Minimum direct gap and density for a set of crystals of space group Amm2

For 12 crystals of space group Amm2 we calculated the minimum direct gap and density with r2SCAN, running VASP 6.6.1, and the results are summarised below. The mean atomic mass follows from the formula alone and needs no calculation.

| crystal | mean atomic mass (u) | minimum direct gap (eV) | density (g/cm³) |
|---|---|---|---|
| B4SbP3 | 32.24 | 0.731 | 4.06 |
| Al3GaP4 | 34.32 | 1.919 | 2.79 |
| Al2GaInN4 | 36.82 | 2.131 | 5.15 |
| BaCaTi2O6 | 36.91 | 2.793 | 5.00 |
| NbTlF8 | 44.93 | 2.882 | 5.55 |
| Na3TaNb2O9 | 38.65 | 2.960 | 5.18 |
| ScNbPb2O6 | 64.83 | 3.174 | 7.69 |
| KZr2AlO6 | 34.45 | 3.941 | 3.18 |
| Zr3SiO8 | 35.81 | 4.107 | 5.47 |
| KScHf2O6 | 53.70 | 4.131 | 6.55 |
| KHf2AsO6 | 56.70 | 4.175 | 6.85 |
| ZrHf3O8 | 62.89 | 5.061 | 9.47 |

The highest density belongs to ZrHf3O8 (9.47 g/cm³), the lowest density to Al3GaP4 (2.79 g/cm³). On the whole, the density is higher where the mean atomic mass is higher. Not every pair fits. BaCaTi2O6 has a mean atomic mass of 36.91 u and Zr3SiO8 one of 35.81 u, yet the density of BaCaTi2O6 (5.00 g/cm³) is lower than that of Zr3SiO8 (5.47 g/cm³). BaCaTi2O6 is less dense than Zr3SiO8 despite its heavier atoms, because they take up more room (12.25 Å³ per atom against 10.88 Å³). Averaged over the 3 crystals that contain hafnium, the density is 7.62 g/cm³. For the others it is 4.90 g/cm³.